Calculated gap between filled and empty levels and maximum atomic spin moment for point defects in crystals that contain indium

The table below lists the gap between filled and empty levels and maximum atomic spin moment of 15 point defects in crystals that contain indium, which I calculated with HSEsol in VASP. Before these calculations I had relaxed all crystal structures with PBE.

<table>
<tr><th>crystal</th><th>crystal structure</th><th>defect</th><th>gap between filled and empty levels (eV)</th><th>max. spin moment of an atom (μB)</th></tr>
<tr><td>LiInSe2</td><td>Pna2_1</td><td>In vacancy, cell of 31 atoms</td><td>0.66</td><td>0.28</td></tr>
<tr><td>In2TeSe</td><td>–</td><td>25% P, sheet</td><td>0.62</td><td>0.25</td></tr>
<tr><td>InBr</td><td>Cmcm</td><td>Cd-doped, cell of 24 atoms</td><td>0.58</td><td>0.24</td></tr>
<tr><td>InP</td><td>wurtzite</td><td>In-on-P antisite, cell of 36 atoms</td><td>0.32</td><td>0.32</td></tr>
<tr><td>Al3Ga2InTe6</td><td>–</td><td>Ga vacancy, sheet, cell of 35 atoms</td><td>0.22</td><td>0.22</td></tr>
<tr><td>Ga5InN6</td><td>P3m1</td><td>Ga vacancy (site 2 of 5), cell of 35 atoms</td><td>0.17</td><td>0.61</td></tr>
<tr><td>InN</td><td>wurtzite</td><td>Cd-doped, cell of 36 atoms</td><td>0.14</td><td>0.23</td></tr>
<tr><td>ZnIn2S4</td><td>–</td><td>Zn vacancy, sheet, cell of 27 atoms</td><td>0.10</td><td>0.42</td></tr>
<tr><td>GaInO3</td><td>R3c</td><td>25% Pb</td><td>0.00</td><td>0.20</td></tr>
<tr><td>In4SbAs2P</td><td>Pmm2</td><td>In vacancy (next to 2 As and 2 P), cell of 31 atoms</td><td>0.00</td><td>0.20</td></tr>
<tr><td>InAs</td><td>zinc blende</td><td>In vacancy, cell of 31 atoms</td><td>0.00</td><td>0.23</td></tr>
<tr><td>ZnIn2O4</td><td>spinel</td><td>In vacancy, cell of 27 atoms</td><td>0.00</td><td>0.44</td></tr>
<tr><td>Al2GaInN4</td><td>Pm</td><td>12.5% C</td><td>0.00</td><td>0.33</td></tr>
<tr><td>In4As3P</td><td>P-43m</td><td>Ge-doped, cell of 32 atoms</td><td>0.00</td><td>0.25</td></tr>
<tr><td>InGaZnO4</td><td>R3m</td><td>N-doped, cell of 28 atoms</td><td>0.00</td><td>0.48</td></tr>
</table>

Averaged over the 3 crystals that contain zinc, the maximum atomic spin moment is 0.45 μB. For the rest it is 0.28 μB. I see no clear relation between maximum atomic spin moment and gap between filled and empty levels in this table.